The following data cover 11 crystals of space group Pmma. For each crystal they give the mean nearest-neighbour distance, density of states near the Fermi level, lattice parameter c and formation energy, calculated with HSE06 in the unnamed plane-wave code.

```
crystal  mean nearest-neighbour distance (Å)  DOS within 0.2 eV of the Fermi level (states/eV per atom)   c (Å)  formation energy (eV/atom)
ZrTaN2                                2.2327                                                       0.29  5.2957                     -1.4400
TaNbN2                                2.1956                                                       0.12  5.1010                     -1.2382
TaMoN2                                2.1706                                                       0.35  5.0370                     -0.6762
IrW                                   2.7110                                                       0.49  4.8051                     -0.3296
IrMo                                  2.6983                                                       0.53  4.7924                     -0.3524
CuW                                   2.6053                                                       0.45  4.7392                      0.4807
TiIr                                  2.6372                                                       0.42  4.7166                     -0.9983
RuW                                   2.6586                                                       0.78  4.7130                      0.0991
NiMo                                  2.5652                                                       0.61  4.6601                      0.1250
NiW                                   2.5795                                                       0.56  4.6585                      0.1997
CoW                                   2.5592                                                       0.63  4.5478                      0.5100
```

At 0.78 states/eV per atom, the density of states near the Fermi level of RuW is the highest in the set. At 0.12 states/eV per atom, that of TaNbN2 is the lowest. Crystals with a higher density of states near the Fermi level tend to have a smaller lattice parameter c.

A counterexample is found in IrW and TiIr. With 0.49 states/eV per atom against 0.42 states/eV per atom, IrW has the higher density of states near the Fermi level. With 4.8051 Å against 4.7166 Å, its lattice parameter c is still larger than that of TiIr. A further exception is RuW, which has a higher density of states near the Fermi level than NiW (0.78 states/eV per atom against 0.56 states/eV per atom). Its lattice parameter c, however, is larger, at 4.7130 Å against 4.6585 Å. Averaged over the 3 crystals that contain tantalum, the density of states near the Fermi level is 0.25 states/eV per atom. For the rest of the table the mean is 0.56 states/eV per atom.